**Crystals of space group Pmmm: maximum atomic spin moment, volume per atom and density**

For 9 crystals of space group Pmmm, maximum atomic spin moment, volume per atom and density were computed. The method was LDA, and the program was Quantum ESPRESSO. The table shows the results.

```
crystal,max. spin moment of an atom (μB),volume per atom (Å³),density (g/cm³)
MnNiPdPt,3.26,12.8,13.5
Fe2NiPt,2.57,11.8,12.9
Fe2Ni2Pd3Ir,3.00,12.5,12.3
Fe2CoNi2Pd3,2.91,12.0,10.5
MnCoNi2,1.60,10.1,9.5
Fe2CoCu,2.21,10.5,9.3
Mn2FeAuO4,3.68,10.4,8.6
TiMn2AuO4,3.87,11.1,7.8
LiLaVAs2,1.42,18.4,6.2
```

The maximum atomic spin moment is largest for TiMn2AuO4 (3.87 μB) and smallest for LiLaVAs2 (1.42 μB). Here the density says little about the maximum atomic spin moment. No clear trend is seen. With LDA, calculated volumes usually fall slightly below measured ones. The densities come out slightly high. These calculations do not show whether all of these crystals can be made. Some exist only on paper.